## Computed volume per atom and elastic constant C33 for crystals of space group I-4

Calculations with PBEsol in the unnamed code provided the volume per atom and elastic constant C33 of 11 crystals of space group I-4, which are listed in the table below.

```
crystal     volume per atom (Å³)  C33 (GPa)
MgGaInTe4                   32.7         41
MnGaInTe4                   31.5         41
Ga2CdSe4                    25.2         54
Cd2SiSnP4                   22.9         97
HfZnCu2Se4                  22.4         89
Sc2CuAgS4                   21.6         93
MgBeSi2As4                  21.0        107
AlGaAg2S4                   20.8         87
CuAg2PS4                    19.3         85
MgZn4O5                     11.8        165
BPO4                        10.7        160
```

The elastic constant C33 and the volume per atom tend to move in opposite directions: where the elastic constant C33 is higher, the volume per atom is mostly smaller. The comparison of Cd2SiSnP4 with CuAg2PS4 departs from the trend: the elastic constant C33 is 97 GPa for Cd2SiSnP4 and 85 GPa for CuAg2PS4, but the volume per atom is 22.9 Å³ and 19.3 Å³, so Cd2SiSnP4 has the larger value.